### Calculated maximum atomic spin moments for crystals that contain sulfur

Below are 6 crystals that contain sulfur. Their maximum atomic spin moments come from calculations with HSEsol, run in the unnamed plane-wave code. The atomic positions and cell shapes had already been relaxed with rVV10. The present calculations start from those structures. Keep in mind that the mean atomic mass is fixed by the formula. It is not an outcome of the calculations.

```
crystal,structure,max. spin moment of an atom (μB),mean atomic mass (u)
VMoTe3S,P3m1,1.4,94
VRe3Se2S6,P3m1,1.2,80
TaVSn2TeSeS6,P3m1,1.6,72
VGe2BiS5,P3m1,1.9,63
MnFeSeS,Pmm2,3.6,55
FePS3,C2/m,3.5,37
```

On the whole, a higher mean atomic mass goes with a smaller maximum atomic spin moment in this table. A few crystals may not follow this. Not every pair fits. Compare VMoTe3S (mean atomic mass 94 u, maximum atomic spin moment 1.4 μB) with VRe3Se2S6 (mean atomic mass 80 u, maximum atomic spin moment 1.2 μB). The mean atomic mass is higher for VMoTe3S, and yet the maximum atomic spin moment is larger. The maximum atomic spin moment is largest for MnFeSeS (3.6 μB) and smallest for VRe3Se2S6 (1.2 μB).

Calculations of this kind do not show whether all of these crystals can be made. Some of them exist only on paper.